Calculated Fermi velocity and density of states near the Fermi level of crystals of two elements

Below are 8 crystals of two elements with their Fermi velocity and density of states near the Fermi level. The values come from calculations with vdW-DF2, run in SIESTA 5.4.2. All structures had been relaxed with LDA first. That is a different method from the one used here. Mean atomic mass is fixed by the formula. It is not an output of the calculations.

```
crystal  structure  mean atomic mass (u)  mean Fermi velocity (×10⁵ m/s)  DOS within 0.2 eV of the Fermi level (states/eV per atom)
MoAs     NiAs type                    85                           5.270                                                       0.50
CoPd         P-3m1                    83                           3.976                                                       0.78
FePd        P4/mmm                    81                           5.089                                                       0.59
FeRh          Cmmm                    79                           3.803                                                       1.23
FeRu          Cmmm                    78                           3.959                                                       1.27
MoP      NiAs type                    63                           5.947                                                       0.43
SeS         P4/mmm                    56                          14.354                                                       0.48
MoN      NiAs type                    55                           6.959                                                       0.47
```

The density of states near the Fermi level and the Fermi velocity tend to move in opposite directions. A higher density of states near the Fermi level mostly goes with a lower Fermi velocity. One exception is SeS. It has a higher density of states near the Fermi level than MoP (0.48 states/eV per atom against 0.43 states/eV per atom), but a higher Fermi velocity (14.354 ×10⁵ m/s against 5.947 ×10⁵ m/s). Among the crystals, 3 contain iron. On average, their Fermi velocity is 4.284 ×10⁵ m/s. The remaining crystals average 7.301 ×10⁵ m/s. The Fermi velocity is highest for SeS (14.354 ×10⁵ m/s) and lowest for FeRh (3.803 ×10⁵ m/s). Consider MoN 6.959 ×10⁵ m/s, MoP 5.947 ×10⁵ m/s, MoAs 5.270 ×10⁵ m/s. One element goes down a group from each crystal to the next. The Fermi velocity falls every time.